# Comparing films that contain tellurium by electron affinity and band gap

For each of 12 films that contain tellurium, the table gives the electron affinity and band gap, computed with PBE using the CP2K code. Each structure had first been relaxed with PBEsol, a separate method from that used for the calculations themselves.

| crystal | crystal structure | film | electron affinity (eV) | band gap (eV) |
|---|---|---|---|---|
| Ge5Te3S2(010) | Cm | 8.0 Å | 3.9 | 0.777 |
| Pb5TeS4(110) | I4/m | 13.4 Å | 3.5 | 0.822 |
| Ge2TeSe(11-20) | R3m | 10.1 Å | 4.3 | 0.576 |
| Ge2Sb2Te5(010) | Cm | 6.0 Å | 3.9 | 0.430 |
| HgTe(110) | zinc blende | 6.9 Å | 4.0 | 0.811 |
| ZnCd2Te2S(11-20) | P3m1 | 8.6 Å | 3.7 | 1.614 |
| Sc2Sb2Te5Se(010) | Cm | 6.0 Å | 4.5 | 0.380 |
| Zn2TeS(11-20) | R3m | 4.0 Å | 3.0 | 2.697 |
| Cd4Te2SeS(010) | Cm | 4.4 Å | 3.5 | 2.116 |
| Zn5Te3Se2(11-20) | R3m | 6.3 Å | 3.6 | 1.675 |
| Y2TeO6(10-11) | R-3 | 4.9 Å | 2.9 | 2.812 |
| TaBiTe4(100) | Pmn2_1 | 7.7 Å | 4.3 | 0.526 |

Where the band gap is larger, the electron affinity is usually smaller. The trend is not without exceptions. The band gap of Ge2TeSe(11-20) is larger than that of Ge2Sb2Te5(010), 0.576 eV compared with 0.430 eV, but the electron affinity of Ge2TeSe(11-20) is larger: 4.3 eV against 3.9 eV.